This table summarises the elastic constant C44 and mean nearest-neighbour distance of 12 crystals of space group P4/nmm. The values are not measured but were calculated with PET-OMat-S in UPET.

```
crystal    C44 (GPa)  mean nearest-neighbour distance (Å)
MgScBiSb        20.1                               3.0686
SrGa2CdPd       23.1                               2.7705
CoAg2Sn         23.2                               2.7273
LaAuSb2         33.8                               3.0598
ScHfSn          35.4                               3.0092
MnZnGe          39.4                               2.5283
NiIrAs          42.8                               2.3866
HfBrCl          51.9                               2.7927
TaRh            81.3                               2.6344
TiCuW           83.6                               2.6443
CoCu           101.9                               2.4668
TaMnP          110.9                               2.4277
```

The elastic constant C44 and the mean nearest-neighbour distance move in opposite directions in most cases, though not in every pair of crystals. TiCuW departs from this trend. Its elastic constant C44 is higher than that of NiIrAs (83.6 GPa against 42.8 GPa), yet its mean nearest-neighbour distance is larger (2.6443 Å against 2.3866 Å).